This table collects calculated values of density, Poisson's ratio and Young's modulus for 8 crystals with the fluorite structure. The calculations used SevenNet-0 as implemented in SevenNet 0.13.0.

```
crystal  density (g/cm³)  Poisson's ratio  Young's modulus (GPa)
AuBi2               11.6           0.4314                     27
CoGe2                7.4           0.4431                     40
CdF2                 6.1           0.3972                     54
NiSi2                4.7           0.4280                     64
CaF2                 3.1           0.2968                     90
SnO2                 7.3           0.3626                    160
TiO2                 4.7           0.3381                    256
HfO2                10.7           0.3071                    276
```

At 0.4431, the Poisson's ratio of CoGe2 is the highest in the table. At the other end stands CaF2, with 0.2968. As a rule, a higher Poisson's ratio goes with a lower Young's modulus, though the rule need not hold for every pair. TiO2 and CaF2 form an exception. The Poisson's ratio of TiO2 (0.3381) is higher than that of CaF2 (0.2968). Even so, the Young's modulus of TiO2 (256 GPa) is higher than that of CaF2 (90 GPa). For the 3 crystals that contain oxygen, the mean Poisson's ratio is 0.3359. It is 0.3993 for all other crystals.